Calculations with PBE, carried out in the unnamed plane-wave code, gave the volume per atom, formation energy and band gap of 11 crystals that contain oxygen shown in the table. It should be kept in mind that PBE tends to give band gaps below the measured values. Calculations of this kind do not show whether all of these crystals can be made, and some of them exist only on paper.

| crystal | structure | volume per atom (Å³) | formation energy (eV/atom) | band gap (eV) |
|---|---|---|---|---|
| Li2CO3 | C2/m | 9.5 | -1.82 | 4.55 |
| Na3PO4 | I-42m | 14.1 | -2.15 | 3.82 |
| Ba2TaSbO6 | P4/mmm | 15.5 | -2.43 | 0.00 |
| Sr2NiTeO6 | P4/mcc | 12.9 | -1.72 | 0.00 |
| HfNb2WO8 | C2/m | 12.1 | -2.50 | 0.00 |
| Ba4Hf2TiNbO12 | I4/mmm | 14.2 | -3.14 | 0.00 |
| VO2 | I4/m | 12.1 | -2.31 | 0.00 |
| HfNbO4 | P2_1/c | 12.5 | -2.91 | 0.00 |
| Tl2Cd2CuO6 | I4/mmm | 14.1 | -0.57 | 0.00 |
| BaSr5GaBiO2 | P4/mmm | 28.5 | -1.39 | 0.00 |
| SrVZnO4 | I4mm | 12.6 | -2.06 | 0.00 |

- The formation energy was highest for Tl2Cd2CuO6 (-0.57 eV/atom) and lowest for Ba4Hf2TiNbO12 (-3.14 eV/atom).
- The data gave no indication that the formation energy and the band gap were related.
- Grouping the crystals showed that the 3 that contain hafnium had an average formation energy of -2.85 eV/atom, while the remaining ones had an average of -1.81 eV/atom.